## Sheets that contain sulfur compared by minimum direct gap and electron affinity

For 9 sheets that contain sulfur, the table gives the minimum direct gap and electron affinity as calculated with rSCAN in GPAW 26.7.0. All structures here are relaxed beforehand with PBE+D3(BJ).

```json
[
  {"crystal": "WS2", "form": "single layer", "minimum direct gap (eV)": 2.0, "electron affinity (eV)": 3.92},
  {"crystal": "Cu2WSe2S2", "form": "2 layers", "minimum direct gap (eV)": 1.6, "electron affinity (eV)": 4.27},
  {"crystal": "MoS2", "form": "2 layers", "minimum direct gap (eV)": 1.8, "electron affinity (eV)": 4.38},
  {"crystal": "MoSeS", "form": "2 layers", "minimum direct gap (eV)": 1.7, "electron affinity (eV)": 4.74},
  {"crystal": "PtS2", "form": "4 layers", "minimum direct gap (eV)": 1.1, "electron affinity (eV)": 5.08},
  {"crystal": "ZrHf3Se4S4", "form": "2 layers", "minimum direct gap (eV)": 0.9, "electron affinity (eV)": 5.30},
  {"crystal": "ZrSeS", "form": "4 layers", "minimum direct gap (eV)": 1.5, "electron affinity (eV)": 5.33},
  {"crystal": "HfSnS4", "form": "single layer", "minimum direct gap (eV)": 1.4, "electron affinity (eV)": 6.30},
  {"crystal": "ZrSnS4", "form": "single layer", "minimum direct gap (eV)": 1.3, "electron affinity (eV)": 6.34}
]
```

The electron affinity and the minimum direct gap mostly move in opposite directions in this table. ZrSeS and PtS2 break the tendency. The electron affinity is larger for ZrSeS (5.33 eV, against 5.08 eV), while the minimum direct gap is larger for ZrSeS (1.5 eV, against 1.1 eV). Likewise, HfSnS4 has a larger electron affinity than ZrHf3Se4S4 (6.30 eV against 5.30 eV), and still its minimum direct gap of 1.4 eV is larger than the 0.9 eV we compute for ZrHf3Se4S4. Splitting the table, we find a mean electron affinity of 5.66 eV among the 3 crystals that contain zirconium and 4.78 eV among the remaining ones. Compare ZrHf3Se4S4 and ZrSeS. Their electron affinity nearly matches (5.30 eV, 5.33 eV), while the minimum direct gap clearly differs (0.9 eV, 1.5 eV). ZrSnS4 has the largest electron affinity in the table, 6.34 eV, and WS2 has the smallest electron affinity, 3.92 eV.